Calculations with LDA in SIESTA gave the band gap, lattice parameter c and formation energy of 7 crystals of space group I-4 that contain tellurium. The table below shows the results.

```
crystal,band gap (eV),c (Å),formation energy (eV/atom)
LiAl2AgTe4,1.96,11.8765,-0.4712
NaLiGa2Te4,1.60,11.2155,-0.5480
MgCd2HgTe4,0.76,12.8390,-0.3742
CdCuAgGeTe4,0.00,12.0306,-0.0102
AlCdAgHgTe4,0.57,12.4648,-0.2284
AlGaCu2Te4,0.78,11.9358,-0.1874
AgAuHgSiTe4,0.00,12.3249,0.0871
```

Crystals with a larger band gap mostly have a lower formation energy. The tendency does not hold for LiAl2AgTe4 and NaLiGa2Te4. The band gap of LiAl2AgTe4 is larger: 1.96 eV against 1.60 eV. But its formation energy is higher: −0.4712 eV/atom against −0.5480 eV/atom. Of the crystals in the table, AgAuHgSiTe4 has the highest formation energy, at 0.0871 eV/atom. NaLiGa2Te4 has the lowest, at −0.5480 eV/atom.

These calculations do not tell whether each crystal can be made. Some are known only on paper.